Tabulated are calculated change in volume per atom and distance to the site's neighbours (LDA, CP2K 2026.2) for 17 iodine-doped crystals.

| crystal | crystal structure | defect | change in volume (%) | mean distance to neighbours (Å) |
|---|---|---|---|---|
| GeBi2Te2Se2 | R3m | I-doped, cell of 28 atoms | 2.05 | 3.249 |
| As2Te3 | C2/m | I-doped, cell of 30 atoms | 0.27 | 3.156 |
| Al2TeSe | P3m1 | I-doped, cell of 32 atoms | -0.13 | 2.852 |
| Cd3TeS2 | Cmc2_1 | I-doped, cell of 36 atoms | 1.46 | 3.009 |
| MoSeS | Pm | I-doped, cell of 24 atoms | 2.01 | 2.771 |
| Mo2TeSe2S | P3m1 | I-doped, +1.5% biaxial strain in the (0001) plane, cell of 24 atoms | -0.08 | 2.794 |
| Bi2Sb4Te9 | P-1 | I-doped, cell of 30 atoms | 0.76 | 3.217 |
| GeTe | R3m | I-doped, cell of 32 atoms | 0.01 | 3.078 |
| TeSe | P3_221 | I-doped, +1.6% biaxial strain in the (0001) plane, cell of 24 atoms | 1.20 | 3.061 |
| ZrTiSe2S2 | P3m1 | I-doped, −3% biaxial strain in the (0001) plane, cell of 24 atoms | 2.33 | 2.882 |
| CdHgSeS | P3m1 | I-doped, cell of 36 atoms | 2.22 | 2.970 |
| GeBi3SbTe7 | P3m1 | I-doped, cell of 36 atoms | 0.76 | 3.221 |
| SnS2 | Fd-3m | I-doped, cell of 48 atoms | 1.10 | 2.989 |
| Ge4SnTe4S | R3m | I-doped, cell of 30 atoms | 0.56 | 3.013 |
| Hg4Te3S | I-42m | I-doped, cell of 32 atoms | 3.56 | 3.057 |
| CdHgTeS | R3m | I-doped, cell of 28 atoms | 3.75 | 3.088 |
| MoSnSe4 | P-6m2 | I-doped, cell of 24 atoms | 2.63 | 2.780 |

The change in volume per atom ranges from -0.13 % for I-doped Al2TeSe to 3.75 % for I-doped CdHgTeS. Across the table, the distance to the site's neighbours gives little indication of the change in volume per atom. Similar distance to the site's neighbours (3.061 Å for I-doped TeSe, 3.057 Å for I-doped Hg4Te3S) does not imply similar change in volume per atom here: 1.20 % against 3.56 %.